The following table gathers calculated maximum atomic spin moments for 18 crystals of four elements. The calculations were performed in VASP at the PBE level. The mean atomic mass requires no calculation, being determined by the composition.

<table>
<tr><th>crystal</th><th>structure</th><th>mean atomic mass (u)</th><th>max. spin moment of an atom (μB)</th></tr>
<tr><td>RbKMn2F6</td><td>Fm-3m</td><td>34.84</td><td>4.51</td></tr>
<tr><td>Na4MnTe2Cl2</td><td>I4/mmm</td><td>52.56</td><td>4.32</td></tr>
<tr><td>Y2MnCoO6</td><td>P-6m2</td><td>38.77</td><td>3.55</td></tr>
<tr><td>Mn2CoRhAs2</td><td>Pm</td><td>70.26</td><td>3.42</td></tr>
<tr><td>LuMnGa2In2</td><td>Cmcm</td><td>99.83</td><td>3.26</td></tr>
<tr><td>Mn6Hg2CN</td><td>P4/mmm</td><td>75.68</td><td>3.20</td></tr>
<tr><td>MnFe2Co2Ni7</td><td>Pmmm</td><td>57.95</td><td>3.20</td></tr>
<tr><td>MnCr3Co2C4</td><td>Cmcm</td><td>37.68</td><td>2.67</td></tr>
<tr><td>HfAlFe2Sb</td><td>I4mm</td><td>87.78</td><td>2.34</td></tr>
<tr><td>ScTaFe3Pt3</td><td>P-4m2</td><td>122.34</td><td>2.25</td></tr>
<tr><td>TaAl2Fe4Ni5</td><td>P4/mmm</td><td>62.65</td><td>2.08</td></tr>
<tr><td>TiV2WO8</td><td>C2/m</td><td>38.47</td><td>1.50</td></tr>
<tr><td>Ca2TiRuO6</td><td>I4/m</td><td>32.51</td><td>1.38</td></tr>
<tr><td>LaTiAl2O6</td><td>I-42m</td><td>33.67</td><td>0.85</td></tr>
<tr><td>V2MnGa2Co3</td><td>Pn-3m</td><td>59.13</td><td>0.73</td></tr>
<tr><td>MgCdCu2O4</td><td>P3m1</td><td>40.98</td><td>0.48</td></tr>
<tr><td>Lu2Ni3B2C4</td><td>Cmmm</td><td>54.15</td><td>0.00</td></tr>
<tr><td>LuAl2In2Ni</td><td>Cmcm</td><td>86.21</td><td>0.00</td></tr>
</table>

With maximum atomic spin moments of 3.26 μB and 3.20 μB, LuMnGa2In2 and MnFe2Co2Ni7 are hardly distinguishable in this respect, yet the mean atomic mass is 99.83 u for the one and 57.95 u for the other. The mean atomic mass does not appear to follow the maximum atomic spin moment in any consistent way here. Those crystals that contain manganese, 9 in number, average 3.21 μB in maximum atomic spin moment, whereas the rest average 1.21 μB.